The table below lists substitution energy and distance to the site's neighbours for 9 point defects in crystals that contain titanium, calculated with PET-OMat-S in UPET 0.3.1.

```json
[
  {"crystal": "TiO2", "crystal structure": "P4_2/mnm", "defect": "Nb-doped, cell of 24 atoms", "substitution energy (eV)": 1.504, "mean distance to neighbours (Å)": 2.02},
  {"crystal": "HfTiIr2Si4", "crystal structure": "Pm", "defect": "Pd-doped, cell of 32 atoms", "substitution energy (eV)": -0.102, "mean distance to neighbours (Å)": 2.72},
  {"crystal": "TiS2", "crystal structure": "Fd-3m", "defect": "Ta-doped, cell of 48 atoms", "substitution energy (eV)": 0.486, "mean distance to neighbours (Å)": 2.45},
  {"crystal": "TiZn3AgP4", "crystal structure": "P-43m", "defect": "S-doped, cell of 36 atoms", "substitution energy (eV)": -1.579, "mean distance to neighbours (Å)": 2.56},
  {"crystal": "Ti3Se4", "crystal structure": "P6_3/m", "defect": "S-doped, cell of 28 atoms", "substitution energy (eV)": -0.353, "mean distance to neighbours (Å)": 2.47},
  {"crystal": "Ti3MoCN3", "crystal structure": "Amm2", "defect": "W-doped, cell of 32 atoms", "substitution energy (eV)": 0.360, "mean distance to neighbours (Å)": 2.16},
  {"crystal": "Ti2AlC", "crystal structure": "P6_3/mmc", "defect": "Ta-doped, cell of 32 atoms", "substitution energy (eV)": 0.149, "mean distance to neighbours (Å)": 2.14},
  {"crystal": "TiSi2", "crystal structure": "Fddd", "defect": "Mo-doped, cell of 36 atoms", "substitution energy (eV)": 0.079, "mean distance to neighbours (Å)": 2.68},
  {"crystal": "Ti3CN2", "crystal structure": "Immm", "defect": "Nb-doped, cell of 30 atoms", "substitution energy (eV)": 1.347, "mean distance to neighbours (Å)": 2.19}
]
```

The data indicate that a lower substitution energy is usually found alongside a larger distance to the site's neighbours. An exception is found in Pd-doped HfTiIr2Si4 and S-doped TiZn3AgP4: the distance to the site's neighbours of Pd-doped HfTiIr2Si4 is larger (2.72 Å against 2.56 Å), but its substitution energy of -0.102 eV is higher than the -1.579 eV of S-doped TiZn3AgP4. Likewise, Ta-doped TiS2 has the larger distance to the site's neighbours when compared with Ta-doped Ti2AlC, with 2.45 Å against 2.14 Å. Its substitution energy is nevertheless higher: 0.486 eV for Ta-doped TiS2 and 0.149 eV for Ta-doped Ti2AlC. The distance to the site's neighbours ranges from 2.02 Å for Nb-doped TiO2 to 2.72 Å for Pd-doped HfTiIr2Si4. Averaged over the 3 crystals that contain carbon, the distance to the site's neighbours is 2.16 Å, against 2.48 Å for the remaining crystals. Energies are stated for neutral defects, where atoms are exchanged with the pure elements.